Bulk modulus, shear modulus, formation energy and minimum optical phonon frequency of crystals of space group Cmmm that contain molybdenum

Calculated bulk modulus, shear modulus, formation energy and minimum optical phonon frequency of 16 crystals of space group Cmmm that contain molybdenum are given below. Method: PET-OMAD-S. Program: UPET.

```
crystal   bulk modulus (GPa)  shear modulus (GPa)  formation energy (eV/atom)  min. optical phonon at Γ (cm⁻¹)
TiMoS4                 102.6                 38.5                       -0.89                            65.33
Ta5Mo                  189.0                 43.5                       -0.06                            77.45
Ti2TaMo3               184.0                 47.6                       -0.09                            56.77
TiNbMo2                184.8                 48.2                       -0.07                            96.64
TaNbMo2                209.9                 60.0                       -0.08                            87.34
TaMo                   218.5                 61.2                       -0.09                           159.77
VMo                    216.7                 61.6                       -0.11                           227.13
TiMo3                  209.7                 67.6                       -0.06                           110.44
NbMo3                  230.6                 80.0                       -0.04                           107.64
TaMo3                  239.3                 82.2                       -0.05                            96.40
VMo3                   239.3                 83.2                       -0.06                           115.11
NbMo5                  241.2                 85.3                       -0.05                           141.24
NbWMo2                 238.0                 85.8                       -0.04                            96.65
WMo                    278.1                106.3                        0.00                           151.80
WMoSi4                 209.3                164.1                       -0.52                           182.06
W3MoSi8                212.1                166.2                       -0.48                           122.60
```

Formation energy ranges from -0.89 eV/atom for TiMoS4 to 0.00 eV/atom for WMo. In most cases, the higher the formation energy, the higher the bulk modulus. One exception: Ta5Mo, with formation energy -0.06 eV/atom, has a bulk modulus of 189.0 GPa, while VMo, with formation energy -0.11 eV/atom, has 216.7 GPa. So Ta5Mo has the higher formation energy but its bulk modulus is lower. Formation energy shows no steady trend down the group in the series VMo3 -0.06 eV/atom, NbMo3 -0.04 eV/atom, TaMo3 -0.05 eV/atom.